Mean nearest-neighbour distance, density of states near the Fermi level and work function of films with (110) faces

The table lists mean nearest-neighbour distance, density of states near the Fermi level and work function for 10 films with (110) faces, calculated with PBE in the unnamed code.

| crystal | crystal structure | film | mean nearest-neighbour distance (Å) | DOS within 0.2 eV of the Fermi level (states/eV per atom) | work function (eV) |
|---|---|---|---|---|---|
| Ni2Si(110) | antifluorite | 16.9 Å | 2.283 | 0.57 | 4.8 |
| Ti2AlGa(110) | Pmmm | 4.6 Å | 2.748 | 1.64 | 4.3 |
| CdSe(110) | – | 8 Å, Se at the surface | 2.689 | 0.07 | 5.0 |
| LaSb2(110) | Cmce | 6.7 Å | 3.071 | 0.38 | 3.8 |
| InAuSn(110) | C2/m | 10.7 Å | 2.801 | 0.47 | 4.1 |
| TiCo2Hg(110) | Heusler | 6.4 Å | 2.469 | 0.85 | 4.5 |
| LaC2(110) | I4/mmm | 8.4 Å | 1.746 | 0.34 | 2.4 |
| TaVC2(110) | P4/mmm | 6.5 Å | 2.096 | 0.66 | 3.8 |
| Co(110) | fcc | 3.7 Å | 2.323 | 1.51 | 4.3 |
| In(110) | I4/mmm | 19.5 Å | 3.360 | 0.54 | 4.0 |

In(110) has the largest mean nearest-neighbour distance (3.360 Å), LaC2(110) the smallest mean nearest-neighbour distance (1.746 Å). Mean nearest-neighbour distance and density of states near the Fermi level show no clear relation in this table. With mean nearest-neighbour distance values of 2.748 Å and 2.801 Å, Ti2AlGa(110) and InAuSn(110) are close, yet their density of states near the Fermi level differs clearly: 1.64 states/eV per atom against 0.47 states/eV per atom.